**Formation energy and volume per atom for a set of crystals of space group P4/nmm**

We report calculated formation energy and volume per atom for 9 crystals of space group P4/nmm. Calculations used PET-OMat-S in UPET. The mean atomic mass is not a calculated quantity. It follows directly from the chemical formula.

| crystal | formation energy (eV/atom) | mean atomic mass (u) | volume per atom (Å³) |
|---|---|---|---|
| CoNiPt4 | −0.0948 | 149.66 | 14.13 |
| CoIr | 0.0501 | 125.58 | 12.81 |
| TiCuW | −0.1279 | 98.42 | 14.79 |
| ZrTaN | −0.7864 | 95.39 | 14.94 |
| TaSiAs | −0.5023 | 94.65 | 16.33 |
| CoRuAs | −0.0709 | 78.31 | 13.25 |
| Cu3Mo2 | 0.1821 | 76.51 | 13.44 |
| LaS2 | −1.7862 | 67.68 | 22.63 |
| Fe2As | −0.0695 | 62.20 | 13.37 |

- The volume per atom of LaS2, 22.63 Å³, is the maximum of the set. The minimum, 12.81 Å³, belongs to CoIr.
- In most cases the volume per atom is smaller where the formation energy is higher.
- Cu3Mo2 deviates from this trend: its formation energy (0.1821 eV/atom) exceeds that of CoRuAs (−0.0709 eV/atom), yet its volume per atom (13.44 Å³) is larger than that of CoRuAs (13.25 Å³).